For 10 crystals that contain titanium, the table gives the density of states near the Fermi level, formation energy and mean nearest-neighbour distance, all calculated in VASP at the r2SCAN level.

```
crystal,structure,DOS within 0.2 eV of the Fermi level (states/eV per atom),formation energy (eV/atom),mean nearest-neighbour distance (Å)
TiMoN2,R-3m,0.511,-1.12,2.1156
Hf4TiC5,Immm,0.121,-1.12,2.2728
Zr3Ti2N5,C2/m,0.384,-1.94,2.1752
HfTiMoSi6,P2,0.248,-0.46,2.5510
Ti3WSi4,Pmm2,0.443,-0.36,2.6157
Ti3NbSi4,Pmm2,0.438,-0.43,2.6648
HfTiNbN3,I4mm,0.312,-1.72,2.1416
Ti2NbCN2,Imm2,0.348,-1.50,2.1261
HfTiPC,P3m1,0.545,-0.96,2.3177
Ba2TiMoO6,Fm-3m,0.350,-3.05,2.1742
```

The mean nearest-neighbour distance ranges from 2.1156 Å for TiMoN2 up to 2.6648 Å for Ti3NbSi4. There is a general tendency here: the mean nearest-neighbour distance is mostly larger where the formation energy is higher. Compare TiMoN2 with Zr3Ti2N5. Although the formation energy of TiMoN2 is higher (−1.12 eV/atom against −1.94 eV/atom), its mean nearest-neighbour distance is smaller, at 2.1156 Å against 2.1752 Å.